### Table of density of states near the Fermi level, mean nearest-neighbour distance and surface energy for films with (110) faces that contain nitrogen

The table lists the density of states near the Fermi level, mean nearest-neighbour distance and surface energy of 11 films with (110) faces that contain nitrogen, calculated with r2SCAN in the unnamed code.

| crystal | crystal structure | film | DOS within 0.2 eV of the Fermi level (states/eV per atom) | mean nearest-neighbour distance (Å) | surface energy (J/m²) |
|---|---|---|---|---|---|
| WMoN(110) | Imma | 4.5 Å | 0.851 | 1.9825 | 2.906 |
| Ti2N(110) | rutile | 13.9 Å | 0.663 | 2.0486 | 2.626 |
| ZrTiN2(110) | P4/mmm | 4.4 Å | 0.533 | 2.1154 | 1.480 |
| ZrTi2N2O(110) | I4mm | 4.4 Å | 0.531 | 2.1003 | 1.269 |
| ZrHfN2(110) | P4/mmm | 9.1 Å | 0.408 | 2.2107 | 1.662 |
| ZrN(110) | rock salt | 9.7 Å | 0.363 | 2.2115 | 2.755 |
| TaMoN(110) | P4/nmm | 10.8 Å | 0.354 | 2.1546 | 2.534 |
| Ti2CN(110) | P4/mmm | 8.6 Å | 0.251 | 2.0702 | 1.556 |
| Y4HfN5(110) | I4/m | 16.0 Å | 0.235 | 2.2888 | 1.858 |
| Hf3CN2(110) | I4/mmm | 9.2 Å | 0.180 | 2.1824 | 1.663 |
| InN(110) | rock salt | 16.5 Å | 0.082 | 2.2767 | 1.823 |

Density of states near the Fermi level and mean nearest-neighbour distance tend to run opposite ways: a higher density of states near the Fermi level mostly means a smaller mean nearest-neighbour distance. ZrHfN2(110) is an exception: its density of states near the Fermi level is higher than that of Ti2CN(110) (0.408 states/eV per atom against 0.251 states/eV per atom), yet its mean nearest-neighbour distance is larger (2.2107 Å against 2.0702 Å). Y4HfN5(110) has the largest mean nearest-neighbour distance in the table (2.2888 Å), WMoN(110) the smallest mean nearest-neighbour distance (1.9825 Å).